**Computed maximum shift of a host atom, gap between filled and empty levels and outward shift of the neighbours of tin vacancies in crystals that contain sulfur**

Below are the maximum shift of a host atom, gap between filled and empty levels and outward shift of the neighbours of 6 tin vacancies in crystals that contain sulfur. Every value was computed with PBE using the unnamed code.

```
crystal	crystal structure	defect	max. shift of a host atom (Å)	gap between filled and empty levels (eV)	mean outward shift of neighbours (Å)
SnS2	I-42d	Sn vacancy, cell of 29 atoms	1.15	1.4	-0.8
GeSnS4	–	Sn vacancy, sheet, cell of 23 atoms	1.00	1.2	-0.7
TiSn3SeS7	–	Sn vacancy (next to 5 S and 1 Se), sheet, cell of 35 atoms	1.21	0.4	0.0
SnPS3	Pc	Sn vacancy (9-fold site), cell of 39 atoms	1.02	0.7	0.1
SnPbTeS	R3m	Sn vacancy, cell of 27 atoms	0.30	0.0	0.1
Sn4Se7S	–	Sn vacancy (site 4 of 4), sheet, cell of 35 atoms	1.17	0.0	0.2
```

A larger outward shift of the neighbours tends to go with a smaller gap between filled and empty levels, although not in every case. Comparing the Sn vacancy in SnPS3 and the Sn vacancy in TiSn3SeS7 shows an exception. The outward shift of the neighbours is larger for the Sn vacancy in SnPS3 (0.1 Å) than for the Sn vacancy in TiSn3SeS7 (0.0 Å). The gap between filled and empty levels, however, is larger for the Sn vacancy in SnPS3 (0.7 eV) than for the Sn vacancy in TiSn3SeS7 (0.4 eV).